## Crystals of space group Pm that contain germanium, density of states near the Fermi level, volume per atom, density and lattice parameter b from calculation

Listed are 17 crystals of space group Pm that contain germanium with their density of states near the Fermi level, volume per atom, density and lattice parameter b, as calculated with vdW-DF-cx in SIESTA 5.4.2.

| crystal | DOS within 0.2 eV of the Fermi level (states/eV per atom) | volume per atom (Å³) | density (g/cm³) | b (Å) |
|---|---|---|---|---|
| Ti3TaSi3Ge | 0.597 | 15.148 | 6.597 | 3.601 |
| TiNi3Si3Ge | 0.567 | 13.369 | 5.913 | 3.012 |
| TiPt3Si3Ge | 0.561 | 15.754 | 10.409 | 3.601 |
| ZrTa3Si3Ge | 0.543 | 16.062 | 10.222 | 3.787 |
| Ti3VSi2Ge2 | 0.527 | 14.966 | 5.492 | 3.674 |
| TiPd3Si3Ge | 0.499 | 15.264 | 7.126 | 3.113 |
| TiIr3Si3Ge | 0.477 | 15.144 | 10.710 | 3.537 |
| ZrTi3Si3Ge | 0.379 | 15.807 | 5.144 | 3.659 |
| Co2NiPdGe4 | 0.375 | 13.902 | 8.563 | 3.405 |
| NiPdPt2Ge4 | 0.311 | 15.764 | 11.137 | 3.629 |
| CoPt3Si2Ge2 | 0.307 | 14.983 | 11.715 | 3.578 |
| CoPt3Si3Ge | 0.288 | 14.589 | 11.397 | 3.552 |
| NiPt3Si2Ge2 | 0.287 | 15.157 | 11.577 | 3.597 |
| ZrHf3Si3Ge | 0.267 | 17.340 | 9.380 | 3.762 |
| Pt3IrSi2Ge2 | 0.261 | 15.628 | 13.002 | 3.637 |
| PdPt3Si2Ge2 | 0.255 | 15.868 | 11.682 | 3.600 |
| NiPdIr2Ge4 | 0.249 | 15.352 | 11.358 | 3.612 |

The lattice parameter b broadly follows the volume per atom: crystals whose volume per atom is larger mostly have a larger lattice parameter b. Although the volume per atom of PdPt3Si2Ge2 is larger than that of Ti3VSi2Ge2 (15.868 Å³ against 14.966 Å³), its lattice parameter b is smaller (3.600 Å against 3.674 Å). The tendency likewise fails for TiPd3Si3Ge and CoPt3Si2Ge2, since TiPd3Si3Ge combines the larger volume per atom, 15.264 Å³ against 14.983 Å³, with a smaller lattice parameter b, 3.113 Å against 3.578 Å.